## Band gaps of crystals of three elements

The band gaps of 12 crystals of three elements in this table come from HSE06 calculations in VASP 6.6.1. The crystal structures were relaxed beforehand with PBE+D3(BJ). Mean atomic masses come from the formulas, not from the calculations.

\begin{tabular}{lrrr}
\hline
crystal & structure & band gap (eV) & mean atomic mass (u) \\
\hline
GeSn3O8 & P2/m & 3.4 & 46.4 \\
Ga3P3H2 & R3m & 2.3 & 38.0 \\
ZnPbI4 & R-3m & 2.2 & 130.0 \\
Sn3Se2S4 & P-3m1 & 1.5 & 71.4 \\
In2SeS & P-3m1 & 1.4 & 85.2 \\
W3MoSe8 & Imm2 & 1.3 & 106.6 \\
Sn2Se3S & P-3m1 & 1.2 & 84.4 \\
Zr2SeS3 & P3m1 & 1.2 & 59.6 \\
BiSbS3 & R3m & 0.8 & 85.4 \\
Mo2TeSe3 & P-3m1 & 0.6 & 92.7 \\
Bi4Te3Se3 & P2/m & 0.5 & 145.6 \\
VPt2Te6 & C2/m & 0.0 & 134.1 \\
\hline
\end{tabular}

Crystals with a larger band gap mostly have a lower mean atomic mass. The trend fails for ZnPbI4 against Sn2Se3S. Band gap: 2.2 eV and 1.2 eV. Mean atomic mass: 130.0 u and 84.4 u. So ZnPbI4 has the larger band gap, yet its mean atomic mass is higher. The 3 crystals that contain tellurium have a mean band gap of 0.4 eV, the others one of 1.7 eV.